This table lists 11 crystals of space group P-4m2 that contain palladium. For each one it gives the lattice parameter a, minimum optical phonon frequency, maximum zone-centre phonon frequency without LO shift and shear modulus. All values were calculated with MACE-MPA-0 in MACE.

```
crystal        a (Å)  min. optical phonon at Γ (cm⁻¹)  max. phonon at Γ, no LO shift (cm⁻¹)  shear modulus (GPa)
NiPd2MoGe2      3.71                               60                                   243                25.97
LiMg2In2Pd3     4.61                               61                                   330                31.39
NiPd2RuGe2      3.72                               73                                   259                32.62
NiPd2PtGe2      3.73                               73                                   253                33.60
Sc2Al3Pd3       3.97                               63                                   324                37.38
Mg3Cu8Pd        4.92                               63                                   298                44.30
Ti2MnAl2FePd2   4.27                               92                                   288                60.56
Mn2Co3Pd3       3.77                              102                                   219                65.88
Mn2Ni3Pd3       3.76                              103                                   230                68.85
FePd3Pt4        3.93                               85                                   214                73.31
Fe3Co2Pd7       3.83                               82                                   212                79.44
```

Now compare the shear modulus with the minimum optical phonon frequency. A higher shear modulus mostly comes with a higher minimum optical phonon frequency. But look at Fe3Co2Pd7 and Mn2Co3Pd3. Fe3Co2Pd7 has the higher shear modulus, 79.44 GPa against 65.88 GPa. Yet its minimum optical phonon frequency is lower: 82 cm⁻¹ against 102 cm⁻¹. For the shear modulus, the two ends are Fe3Co2Pd7 at 79.44 GPa and NiPd2MoGe2 at 25.97 GPa.